Below are 8 films with (001) faces with their band gap, ionisation energy and electron affinity, as calculated using SIESTA with RPBE. Before these calculations, all structures were relaxed using PBEsol.

| crystal | crystal structure | film | band gap (eV) | ionisation energy (eV) | electron affinity (eV) |
|---|---|---|---|---|---|
| Ta3N5(001) | Cmcm | 10.2 Å | 1.20 | 4.298 | 3.1 |
| Si3Ge2(001) | C2/m | 10.6 Å, H-capped | 1.33 | 4.768 | 3.4 |
| ZrHfO4(001) | P2/c | 10.6 Å | 3.32 | 5.462 | 2.1 |
| HfO2(001) | rutile | 6.4 Å | 4.36 | 6.067 | 1.7 |
| LiAlO2(001) | P4_12_12 | 14.1 Å | 4.06 | 6.215 | 2.2 |
| Al4SiO8(001) | C2/m | 22.1 Å | 2.73 | 6.426 | 3.7 |
| ZrO2(001) | P2_1/c | 7.8 Å | 3.91 | 6.714 | 2.8 |
| KBrO4(001) | I4_1/a | 13.0 Å | 3.21 | 7.176 | 4.0 |

The largest band gap in the table belongs to HfO2(001) (4.36 eV), the smallest to Ta3N5(001) (1.20 eV). Electron affinity and band gap tend to move in opposite directions here, with some exceptions. One exception: KBrO4(001) has the larger electron affinity (4.0 eV against 3.1 eV for Ta3N5(001)), yet its band gap (3.21 eV) is larger than that of Ta3N5(001) (1.20 eV).